Calculated maximum atomic spin moment and gap between filled and empty levels of point defects in crystals that contain zirconium

The table below gives maximum atomic spin moment and gap between filled and empty levels for 7 point defects in crystals that contain zirconium, calculated with LDA using the unnamed code.

\begin{tabular}{lrrrr}
\hline
crystal & crystal structure & defect & max. spin moment of an atom (μB) & gap between filled and empty levels (eV) \\
\hline
ZrHfO4 & P-4m2 & 6.25\% N & 0.48 & 0.00 \\
Ba2ZrTiO6 & P4mm & Ti vacancy, cell of 39 atoms & 0.45 & 0.00 \\
Zr2HfTiO8 & I-4 & Hf vacancy, cell of 47 atoms & 0.45 & 0.00 \\
ZrSiGe2O8 & C2/m & Bi-doped, cell of 48 atoms & 0.14 & 0.04 \\
ZrO2 & P4\_2/nmc & N-doped, cell of 24 atoms & 0.48 & 0.00 \\
ZrTiO4 & I-4m2 & Sc-doped, −1\% biaxial strain in the (001) plane, cell of 30 atoms & 0.18 & 0.00 \\
ZrGeO4 & F222 & 5\% P, +1.5\% biaxial strain in the (110) plane & 0.10 & 0.20 \\
\hline
\end{tabular}

The maximum atomic spin moment and the gap between filled and empty levels mostly move in opposite directions: a larger maximum atomic spin moment usually comes with a smaller gap between filled and empty levels.